Calculated lattice parameter a and band gap for crystals of space group P-4m2

I calculated the lattice parameter a and band gap of 16 crystals of space group P-4m2 with r2SCAN+D3(BJ)-ATM, using the unnamed plane-wave code, and the values are collected in the table below.

\begin{tabular}{lrr}
\hline
crystal & a (Å) & band gap (eV) \\
\hline
Mg2SeS & 4.09 & 3.517 \\
Mg3CdTe4 & 4.57 & 2.506 \\
ScNbO4 & 3.49 & 2.293 \\
YNbO4 & 3.56 & 2.088 \\
CdZnS2 & 3.94 & 1.962 \\
Al2Ga3InN6 & 3.20 & 1.923 \\
LaNbO4 & 3.61 & 1.747 \\
Zn3CdTe4 & 4.37 & 1.600 \\
ZnCdTe2 & 4.44 & 1.400 \\
ZnCdSe2 & 4.13 & 1.339 \\
HgZnTe2 & 4.45 & 0.523 \\
ZnCdO2 & 3.35 & 0.371 \\
InCuTe2 & 4.39 & 0.356 \\
B2AsN & 2.98 & 0.157 \\
In2PN & 3.85 & 0.000 \\
Hg2SeS & 4.26 & 0.000 \\
\hline
\end{tabular}

Lattice parameter a and band gap don't seem to be connected here in any obvious way. For the series ScNbO4 2.293 eV, YNbO4 2.088 eV, LaNbO4 1.747 eV, the band gap decreases at each step down the group. I find almost equal lattice parameters a for Mg2SeS and ZnCdSe2, 4.09 Å and 4.13 Å, yet the band gap is 3.517 eV for one and 1.339 eV for the other.